### Crystals that contain nickel: net spin moment per atom, density and volume per atom

None of the values below were measured. The net spin moment per atom, density and volume per atom of these 17 crystals that contain nickel were calculated with PBEsol in GPAW 26.7.0. The mean atomic mass is not a result of the calculations. It follows directly from the chemical formula.

| crystal | structure | net moment per atom (μB) | mean atomic mass (u) | density (g/cm³) | volume per atom (Å³) |
|---|---|---|---|---|---|
| Cs4CdNi3F12 | R-3m | 0.30 | 52 | 5.3 | 16.35 |
| CoNiPt2 | P3m1 | 0.81 | 127 | 16.0 | 13.14 |
| FeCo2NiB2 | Cm | 0.62 | 42 | 8.2 | 8.56 |
| CoNiCu2 | P3m1 | 0.46 | 61 | 9.3 | 10.89 |
| FeCoNiPt | Pmm2 | 1.38 | 92 | 12.7 | 12.03 |
| LaNi5 | P6/mmm | 0.22 | 72 | 8.7 | 13.71 |
| CoNi2Cu | P2/m | 0.67 | 60 | 9.3 | 10.67 |
| NiF3 | R-3c | 0.25 | 29 | 4.5 | 10.61 |
| CoNi2Ru | F-43m | 0.92 | 69 | 10.1 | 11.46 |
| CoNi2Pd | I-4m2 | 0.85 | 71 | 10.1 | 11.58 |
| CeNi2As2 | I4/mmm | 0.04 | 81 | 8.4 | 16.07 |
| MnFe2Co2Ni7 | P-4m2 | 1.32 | 58 | 9.0 | 10.72 |
| RbNiCl3 | P6_3/mmc | 0.40 | 50 | 3.5 | 23.79 |
| Mn3NiF8 | P-42m | 0.25 | 31 | 4.5 | 11.44 |
| CrFeNiCu | P4mm | 0.63 | 58 | 8.7 | 11.01 |
| Al2Ni2Cu3Ag3 | Pm | 0.04 | 69 | 8.4 | 13.57 |
| FeNiSn2 | P6/mmm | 0.43 | 88 | 8.6 | 16.95 |

The 8 crystals that contain cobalt have a mean net spin moment per atom of 0.88 μB, the others one of 0.28 μB. As a rule, density and net spin moment per atom rise together in this table. The tendency has exceptions, among them CeNi2As2 and RbNiCl3. Although the density of CeNi2As2 is higher, at 8.4 g/cm³ against 3.5 g/cm³, its net spin moment per atom is smaller: 0.04 μB against 0.40 μB.

Whether all of these crystals can be made is a question such calculations do not answer, and a few exist only on paper.